## Ionisation energy, electron affinity and band gap calculated for films that contain sodium

For each of 12 films that contain sodium, the following table gives the ionisation energy, electron affinity and band gap as calculated with PBE in GPAW 26.7.0.

```
crystal             crystal structure                     film  ionisation energy (eV)  electron affinity (eV)  band gap (eV)
NaFeF3(110)                      Cmcm                    6.0 Å                    3.86                    3.51            0.4
Cs3Na6B3Se2O7(100)                  –   9 Å, Se at the surface                    3.31                    1.68            1.6
NaCuCl2(11-20)                   P3m1                    4.1 Å                    4.00                    2.30            1.7
KNaSe(100)                       Pnma                    8.1 Å                    3.48                    1.78            1.7
NaNO2(010)                       Imm2                   11.0 Å                    6.29                    4.26            2.0
NaCaLaI6(11-20)                  P312                    7.9 Å                    6.35                    3.87            2.5
NaAgBrCl(11-20)                   R3m                    4.1 Å                    6.55                    3.46            3.1
NaVO3(001)                       C2/c                    5.6 Å                    7.30                    4.17            3.1
KNa2I3(001)                         –  11 Å, Na at the surface                    6.11                    2.76            3.4
Na3HF2(001)                      C2/m                   12.7 Å                    4.65                    0.77            3.9
Na3BrCl2(11-20)                 P-6m2                    8.0 Å                    6.60                    2.37            4.2
NaInF4(11-20)                    R-3m                    5.8 Å                    8.94                    4.46            4.5
```

There is a general tendency for the band gap to be larger where the ionisation energy is higher. One deviation concerns NaCaLaI6(11-20) and Na3HF2(001), where the ionisation energy is higher for NaCaLaI6(11-20) (6.35 eV, compared with 4.65 eV for Na3HF2(001)) but the band gap of NaCaLaI6(11-20) (2.5 eV) is smaller than that of Na3HF2(001) (3.9 eV). With 8.94 eV, NaInF4(11-20) shows the highest ionisation energy in the table, while the lowest ionisation energy, 3.31 eV, belongs to Cs3Na6B3Se2O7(100).